Table of band gap and volume per atom for crystals that contain sulfur

VASP 6.6.1 was used with LDA to calculate band gap and volume per atom. The calculations cover 8 crystals that contain sulfur. The table below gives the results. The column for mean atomic mass does not come from the calculations. It is derived from the formula of each crystal. LDA usually gives volumes slightly smaller than measured ones. The densities are therefore slightly too high.

| crystal | band gap (eV) | volume per atom (Å³) | mean atomic mass (u) |
|---|---|---|---|
| BeS (rock salt) | 1.0 | 11.82 | 20.54 |
| MoS2 (R-3m) | 0.0 | 16.45 | 53.36 |
| MnS (R-3m) | 0.5 | 17.23 | 43.50 |
| TiS2 (CdI2 type) | 0.0 | 17.27 | 37.33 |
| ZnS (P6_3mc) | 2.2 | 18.62 | 48.72 |
| ZnS (wurtzite) | 2.2 | 18.81 | 48.72 |
| SnS (Pnma) | 0.6 | 22.72 | 75.38 |
| PbS (R3m) | 0.1 | 24.95 | 119.63 |

Sorting by mean atomic mass gives a rough picture of the volume per atom. Crystals with a higher mean atomic mass mostly also have a larger volume per atom. Compare MoS2 with TiS2. The mean atomic mass is 53.36 u for MoS2 and 37.33 u for TiS2, so it is higher for MoS2. The volume per atom is 16.45 Å³ for MoS2 and 17.27 Å³ for TiS2, which is smaller for MoS2. The volume per atom ranges from 11.82 Å³ for BeS to 24.95 Å³ for PbS.